# Maximum atomic spin moment and maximum gap near the Fermi level for a set of point defects in crystals that contain aluminium

This table lists the maximum atomic spin moment and maximum gap near the Fermi level of 10 point defects in crystals that contain aluminium, which I calculated with r2SCANh in VASP 6.6.1. All structures come from an earlier relaxation with PBEsol, and I used them as they were.

| crystal | crystal structure | defect | max. spin moment of an atom (μB) | max. gap near the Fermi level (eV) |
|---|---|---|---|---|
| ScAl3O6 | R3 | Al vacancy (site 3 of 3), cell of 39 atoms | 0.51 | 5.061 |
| Al3InN4 | P-43m | In vacancy, cell of 31 atoms | 0.49 | 1.425 |
| GaAl3N4 | P3m1 | N interstitial, +3% biaxial strain in the (0001) plane, cell of 33 atoms | 0.35 | 1.887 |
| ScAlTeC | R3m | Sc vacancy, cell of 27 atoms | 0.33 | 1.352 |
| Al2CdSe4 | spinel | 3.12% As | 0.21 | 1.822 |
| AlN | wurtzite | 6.25% Pb, +1% biaxial strain in the (0001) plane | 0.19 | 2.330 |
| AlGaCu2O4 | P-3m1 | Cd-doped, −3% biaxial strain in the (0001) plane, cell of 32 atoms | 0.19 | 1.208 |
| Al2In3SbP4 | Cm | In vacancy (next to 4 P), cell of 29 atoms | 0.17 | 0.962 |
| GaAlN2 | R3m | Pb-doped, cell of 28 atoms | 0.17 | 1.828 |
| AlB2N3 | P3m1 | 25% Si | 0.14 | 2.592 |

I could not find a clear link between the maximum atomic spin moment and the maximum gap near the Fermi level in these data. The maximum atomic spin moment ranges from 0.14 μB for AlB2N3 with 25% Si up to 0.51 μB for the Al vacancy in ScAl3O6.